## Calculated net spin moments per atom for crystals that contain tungsten

Calculations with PBE, performed in CP2K, provide the net spin moments per atom of the 9 crystals that contain tungsten tabulated below. The underlying structures are those obtained from an earlier relaxation with PBE+D3(BJ). The mean atomic mass in the table is not a calculated result but follows directly from the chemical formula.

| crystal | structure | net moment per atom (μB) | mean atomic mass (u) |
|---|---|---|---|
| Ti2ReWS8 | P-6m2 | 0.03 | 60 |
| VWS4 | P-6m2 | 0.13 | 61 |
| VWS4 | R3m | 0.13 | 61 |
| NbReW2S8 | P3m1 | 0.00 | 75 |
| TiWTeS3 | P3m1 | 0.08 | 76 |
| TaReW2S8 | P-6m2 | 0.05 | 83 |
| VW3Se4S4 | P3m1 | 0.07 | 87 |
| VWTe2S2 | P3m1 | 0.13 | 92 |
| VW3Se8 | P3m1 | 0.07 | 103 |

The 3 crystals that contain rhenium have a mean net spin moment per atom of 0.03 μB, compared with 0.10 μB for the remaining ones. Within this set, the mean atomic mass shows no evident dependence on the net spin moment per atom. Calculations of this kind do not show whether all of these crystals can be made. Some of them exist only on paper.